### Crystals that contain calcium: Poisson's ratio and formation energy

We compute the Poisson's ratio and formation energy of 9 crystals that contain calcium with SevenNet-0+D3(BJ), using SevenNet, and collect the results in the table.

```
crystal	Poisson's ratio	formation energy (eV/atom)
ThCa2HfBr12 (Pmm2)	0.3124	-1.94
SrCa2Ga3Ge3H3 (R3)	0.3509	-0.52
BaCaW2S8 (I-4)	0.4339	-1.12
Ca3Ga2Cl2O5 (I4/mmm)	0.3036	-2.51
SrCaHf2O6 (P4/mmm)	0.2771	-3.43
Sr3Ca2O5 (C2/m)	0.2326	-2.97
ThCaBr6 (Pmma)	0.3202	-2.11
CaHfBr6 (Pmma)	0.3130	-1.81
SrCaZr2O6 (Cmmm)	0.2597	-3.31
```

The table places SrCa2Ga3Ge3H3 at the top in formation energy, with -0.52 eV/atom, and SrCaHf2O6 at the bottom, with -3.43 eV/atom. A higher Poisson's ratio tends to go with a higher formation energy in this set.

SrCaHf2O6 and Sr3Ca2O5 run against this tendency: SrCaHf2O6 has the higher Poisson's ratio of the two (0.2771 against 0.2326), yet its formation energy, -3.43 eV/atom, is lower than that of Sr3Ca2O5, -2.97 eV/atom. Averaged over the 4 crystals that contain oxygen, the formation energy comes to -3.06 eV/atom, against -1.50 eV/atom for the rest.